### Calculated mean nearest-neighbour distance and density of states near the Fermi level of crystals of space group Cmmm

This table covers 10 crystals of space group Cmmm. Their mean nearest-neighbour distance and density of states near the Fermi level were obtained from calculations with TM in VASP. The mean atomic mass is not a calculated result but follows directly from the chemical formula.

```
crystal,mean atomic mass (u),mean nearest-neighbour distance (Å),DOS within 0.2 eV of the Fermi level (states/eV per atom)
Ti4CN,36.2,2.09,0.55
ScWO4,48.8,1.98,0.33
NiCu3,62.3,2.49,0.53
Zr4CN,65.2,2.28,0.62
LuWO4,70.5,2.00,0.45
Cu3Ag,74.6,2.62,0.30
ZnPd3,96.2,2.70,0.83
AgPd3,106.8,2.75,1.11
Hf4CN,123.3,2.24,0.44
Hg4TeSe3,145.9,2.87,0.52
```

Crystals with a larger mean nearest-neighbour distance generally have a higher mean atomic mass as well. Cu3Ag has a larger mean nearest-neighbour distance than Hf4CN (2.62 Å against 2.24 Å), yet its mean atomic mass is lower, at 74.6 u against 123.3 u. Of all entries, the largest mean nearest-neighbour distance belongs to Hg4TeSe3 (2.87 Å) and the smallest mean nearest-neighbour distance to ScWO4 (1.98 Å). Along the series Ti4CN 2.09 Å, Zr4CN 2.28 Å, Hf4CN 2.24 Å, in which a single element descends one group, the mean nearest-neighbour distance changes direction along the way.